The following table contains calculated values of the density and volume per atom for 9 crystals that contain tungsten. The calculations were carried out in the unnamed plane-wave code with PBE. The values of the mean atomic mass follow directly from the chemical formula and are not calculated results.

\begin{tabular}{lrrr}
\hline
crystal & mean atomic mass (u) & density (g/cm³) & volume per atom (Å³) \\
\hline
WSi2 (P6\_222) & 80 & 9.76 & 13.6 \\
WSi2 (cubic Laves) & 80 & 10.01 & 13.3 \\
Hf2WS2 (P-4m2) & 121 & 10.16 & 19.8 \\
Cr3W (Cu3Au type) & 85 & 10.76 & 13.1 \\
AlW (R-3m) & 105 & 11.11 & 15.8 \\
WC (P4/mmm) & 98 & 12.43 & 13.1 \\
AlW3Mo (P4mm) & 135 & 12.82 & 17.5 \\
W3Se2 (P-3m1) & 142 & 13.18 & 17.9 \\
GaW2 (fluorite) & 146 & 13.79 & 17.6 \\
\hline
\end{tabular}

As a rule, the crystals with the larger volume per atom are also those with the higher mean atomic mass. An exception is found in WSi2 (P6_222) and WC: WSi2 (P6_222) has the larger volume per atom of the two (13.6 Å³ against 13.1 Å³), yet its mean atomic mass is lower than that of WC (80 u against 98 u). Another deviation is observed for Hf2WS2 relative to GaW2. The volume per atom of Hf2WS2 is larger (19.8 Å³ versus 17.6 Å³), whereas the mean atomic mass of Hf2WS2, at 121 u, is lower than that of GaW2, at 146 u.